**Lattice parameter c, density and mean nearest-neighbour distance in crystals of space group C222 that contain tin**

For 10 crystals of space group C222 that contain tin I give here the lattice parameter c, density and mean nearest-neighbour distance. The values come from my own calculations with PBE, run in GPAW 26.7.0. Of the quantities listed, only the mean atomic mass is not a calculated value, because it is given by the formula.

\begin{tabular}{lrrrr}
\hline
crystal & c (Å) & density (g/cm³) & mean nearest-neighbour distance (Å) & mean atomic mass (u) \\
\hline
ZrHfSn2S8 & 7.0695 & 4.0 & 2.546 & 63.6 \\
NbSi4Ge6Sn & 5.5784 & 4.4 & 2.463 & 63.3 \\
HfSi4Ge6Sn & 5.6378 & 4.8 & 2.473 & 70.4 \\
Sc4GeSnTe8 & 8.4495 & 5.5 & 2.907 & 99.4 \\
CuPdSn8 & 6.4401 & 7.5 & 2.807 & 112.0 \\
TiCr2Sn6 & 7.5606 & 7.6 & 2.944 & 96.0 \\
InAuSn8 & 6.8319 & 7.6 & 2.937 & 126.1 \\
CuAuSn8 & 6.5230 & 7.9 & 2.820 & 121.0 \\
AuPdSn8 & 6.5395 & 8.2 & 2.838 & 125.3 \\
AuHgSn8 & 6.7078 & 8.2 & 2.929 & 134.7 \\
\hline
\end{tabular}

I see a general tendency for the mean atomic mass to be higher in crystals whose density is higher. The tendency does not hold for TiCr2Sn6 and CuPdSn8: with 7.6 g/cm³ the density of TiCr2Sn6 is higher than the 7.5 g/cm³ of CuPdSn8, while the mean atomic mass of TiCr2Sn6, 96.0 u, is lower than that of CuPdSn8, 112.0 u. Averaged over the 3 crystals that contain germanium, the density comes to 4.9 g/cm³, against 7.3 g/cm³ for the rest.